**Results: ionisation energy, electron affinity and band gap of films with (010) faces**

The values of ionisation energy, electron affinity and band gap shown here for 8 films with (010) faces come from PBEsol+D3(BJ) calculations carried out in SIESTA. The crystal structures were relaxed beforehand with PBE.

```
crystal          crystal structure    film  ionisation energy (eV)  electron affinity (eV)  band gap (eV)
MgBe3O4(010)                    Cm   4.3 Å                   5.849                    2.05           3.79
Mg2ZnO3(010)                  Immm   4.3 Å                   4.976                    2.48           2.50
Al3GaAs3P(010)                  Cm   4.0 Å                   5.588                    3.64           1.94
Zn3HgS4(010)                    Cm   9.8 Å                   5.801                    3.81           1.99
GaIn2SbAs2(010)               Imm2  13.1 Å                   4.519                    4.03           0.49
Ga3Sb2As(010)                 Imm2   6.4 Å                   4.764                    4.56           0.21
GaIn3N4(010)                    Cm   8.7 Å                   5.325                    4.81           0.51
SiGeO4(010)                   Cmmm  12.4 Å                   7.853                    5.91           1.94
```

- The band gap ranges from 0.21 eV for Ga3Sb2As(010) up to 3.79 eV for MgBe3O4(010).
- There is a general tendency here: where the electron affinity is larger, the band gap is usually smaller.
- Comparing SiGeO4(010) and GaIn2SbAs2(010) shows an exception. The electron affinity is larger for SiGeO4(010) (5.91 eV) than for GaIn2SbAs2(010) (4.03 eV). The band gap, however, is larger for SiGeO4(010) (1.94 eV) than for GaIn2SbAs2(010) (0.49 eV).
- Averaged over the 4 entries that contain gallium, the band gap comes to 0.79 eV, against 2.56 eV for the remaining crystals.